The table below holds calculated values of density and formation energy for 16 crystals of space group Pmm2. All of them come from PBE runs in VASP.

```
crystal,density (g/cm³),formation energy (eV/atom)
AlCu6Sn,8.0,-0.0791
TiTa2MoSi8,6.9,-0.3013
GaInSbP,5.0,-0.1551
HfTiTa2Si4,8.9,-0.3430
TaNb3P4,7.6,-1.0116
Ga2In2SbAs2P,5.1,-0.2206
ZrCo6Mo,9.1,-0.0767
CuAgSnBi,9.0,0.0594
LiAgGeO3,4.6,-1.3166
AlNi6Bi,9.6,-0.1139
CsLaTeSe,3.7,-1.3938
CaCdPCl,3.7,-0.9884
Ga2In2SbAsP2,4.9,-0.2134
Co3Ir,12.9,0.0138
Li2AsH2Cl,2.1,-0.6165
Ba2ZrTiS6,4.1,-1.6995
```

Crystals with a higher density mostly have a higher formation energy as well. HfTiTa2Si4 breaks the pattern relative to GaInSbP. Its density is higher (8.9 g/cm³ against 5.0 g/cm³), and still its formation energy is lower (-0.3430 eV/atom against -0.1551 eV/atom). Averaged over the 3 crystals that contain arsenic, the density is 4.0 g/cm³. The remaining crystals average 7.2 g/cm³. Of all entries, Co3Ir reaches the highest density (12.9 g/cm³), while Li2AsH2Cl stays at the lowest (2.1 g/cm³).

We cannot tell from such calculations whether each of these crystals can be made, and some exist only on paper.